### Crystals that contain nitrogen: volume per atom, formation energy and density

Values of volume per atom, formation energy and density for 13 crystals that contain nitrogen are given below. They were computed with UPET 0.3.1 using PET-MAD-S 1.6. The column for mean atomic mass is computed from the formula alone.

```
crystal	structure	mean atomic mass (u)	volume per atom (Å³)	formation energy (eV/atom)	density (g/cm³)
TaWN2	P-3m1	98.20	10.4	-0.674	15.699
ZrHfRu2N4	P2/m	65.99	10.6	-0.910	10.367
Zr2HfCN2	Cmcm	66.83	12.3	-1.712	9.020
Sc2Ga2InN5	Immm	41.42	10.9	-0.897	6.330
Sc3InN4	Pmmm	38.21	11.6	-1.644	5.452
Sc2AlInN4	P4mm	35.97	11.0	-1.350	5.448
YSc6InN8	C2/m	36.59	11.9	-1.877	5.096
Al3Ga2InN6	P31m	34.94	11.5	-1.038	5.040
Sc3GaN4	Pmmm	32.58	10.9	-1.690	4.971
Al4Ga3InN8	Pm	34.00	11.4	-1.057	4.964
B5As2N3	R3m	24.59	8.8	-0.151	4.625
ScBN2	P3m1	20.95	10.3	-0.863	3.370
MgN2	I4/mmm	17.44	9.9	0.014	2.936
```

Formation energy and volume per atom tend to move in opposite directions across the table. Al3Ga2InN6 and Sc3GaN4 do not follow this tendency. The formation energy of Al3Ga2InN6 is higher (-1.038 eV/atom vs. -1.690 eV/atom), yet its volume per atom is larger than that of Sc3GaN4 (11.5 Å³ vs. 10.9 Å³). The 6 crystals that contain scandium have a mean formation energy of -1.387 eV/atom. For the others, the mean is -0.790 eV/atom. Formation energy: maximum 0.014 eV/atom for MgN2, minimum -1.877 eV/atom for YSc6InN8.